The table below lists the calculated shear modulus and bulk modulus of 14 crystals of three elements, obtained with PET-OMat-S in UPET.

<table>
<tr><th>crystal</th><th>structure</th><th>shear modulus (GPa)</th><th>bulk modulus (GPa)</th></tr>
<tr><td>NbMo2Ge6</td><td>C222</td><td>94.31</td><td>148.82</td></tr>
<tr><td>Pd4SiGe3</td><td>R3</td><td>15.97</td><td>120.04</td></tr>
<tr><td>Mg2HgTe3</td><td>P3m1</td><td>11.43</td><td>34.07</td></tr>
<tr><td>ZnAl2O4</td><td>spinel</td><td>105.02</td><td>189.69</td></tr>
<tr><td>Al3WN4</td><td>P2/m</td><td>127.44</td><td>253.86</td></tr>
<tr><td>ZrTi4N5</td><td>I4/m</td><td>141.49</td><td>256.46</td></tr>
<tr><td>ZrTiH2</td><td>Pmm2</td><td>22.15</td><td>113.20</td></tr>
<tr><td>VAu4O4</td><td>I-42m</td><td>21.58</td><td>92.91</td></tr>
<tr><td>Li2CuP</td><td>Cmcm</td><td>26.55</td><td>43.04</td></tr>
<tr><td>Mn6CoPt5</td><td>Pmmm</td><td>51.21</td><td>126.54</td></tr>
<tr><td>YZn3C2</td><td>P6/mmm</td><td>29.69</td><td>119.92</td></tr>
<tr><td>YNbC2</td><td>R-3m</td><td>138.10</td><td>195.21</td></tr>
<tr><td>LaAuSb2</td><td>P4/nmm</td><td>28.66</td><td>61.02</td></tr>
<tr><td>ZnAsS</td><td>Pnma</td><td>19.26</td><td>41.54</td></tr>
</table>

Shear modulus and bulk modulus tend to move together here, a higher shear modulus mostly coming with a higher bulk modulus. Li2CuP runs against this trend. Its shear modulus is higher than that of Pd4SiGe3 (26.55 GPa against 15.97 GPa), yet its bulk modulus is lower (43.04 GPa against 120.04 GPa). Reading down the column, ZrTi4N5 has the highest shear modulus, 141.49 GPa, and Mg2HgTe3 the lowest, 11.43 GPa.